Listed below are 11 crystals that contain oxygen together with their electronic permittivity, birefringence and band gap, as calculated in VASP at the PBEsol+D3(BJ) level. Before these calculations, the structures were relaxed using r2SCAN, which is not the method used for the values here.

| crystal | structure | electronic relative permittivity | birefringence, extraordinary less ordinary index | band gap (eV) |
|---|---|---|---|---|
| Ca2SiO4 | I4/mmm | 3.80 | 0.0064 | 4.2 |
| Sr2SiGeO6 | Fm-3m | 4.30 | 0.0000 | 1.3 |
| MgAl2O4 | spinel | 3.08 | 0.0000 | 5.3 |
| SrSiO3 | cubic perovskite | 3.98 | 0.0000 | 2.9 |
| Al2O3 | R-3c | 3.26 | -0.0094 | 6.1 |
| Al3GaO6 | R-3 | 3.36 | -0.0792 | 4.9 |
| Al3InO6 | R-3 | 3.48 | -0.1055 | 3.8 |
| K2BrClO6 | R3m | 2.66 | -0.1332 | 4.4 |
| KBrO3 | R3m | 2.92 | -0.1370 | 3.7 |
| SrBi2O6 | P-31m | 4.31 | -0.3163 | 1.3 |
| AlCuO2 | P6_3/mmc | 5.68 | -0.3467 | 2.0 |

The band gap and the electronic permittivity tend to move in opposite directions: a larger band gap mostly goes with a lower electronic permittivity. Compare Al2O3 with K2BrClO6. The band gap is 6.1 eV for Al2O3 and 4.4 eV for K2BrClO6, so Al2O3 has the larger band gap, but its electronic permittivity is higher: 3.26 against 2.66.